For 10 crystals that contain oxygen, the density, band gap and volume per atom were calculated with BLYP+U, using VASP, and are given in the following table.

```
crystal    structure  density (g/cm³)  band gap (eV)  volume per atom (Å³)
ReO3       ReO3 type            6.933           0.00                 14.02
Al2O3           R-3c            3.797           5.87                  8.92
TiAlO3           R3c            4.028           0.00                 10.13
Li2TaVO6        P4/m            5.139           0.97                 11.04
MoO3       ReO3 type            4.185           0.21                 14.28
Hf4C3O          Cmmm           12.415           0.00                 12.81
Li2TaSbO6       P4/m            5.786           1.42                 11.84
Li2TaAsO6       P4/m            5.621           0.41                 10.81
WO3        ReO3 type            6.679           0.51                 14.41
TiAl3O6           R3            3.896           0.00                  9.58
```

A higher density goes, as a rule, with a larger volume per atom. An exception is Li2TaSbO6 compared with MoO3. Although Li2TaSbO6 has the higher density, 5.786 g/cm³ against 4.185 g/cm³, its volume per atom of 11.84 Å³ is smaller than the 14.28 Å³ of MoO3. Density is determined by the mean atomic mass and the volume per atom, as their quotient. In units of u and Å³, the quotient times 1.6605 is the density in g/cm³. Of the crystals listed, 3 contain aluminium. Their mean density is 3.907 g/cm³, while that of the others is 6.680 g/cm³.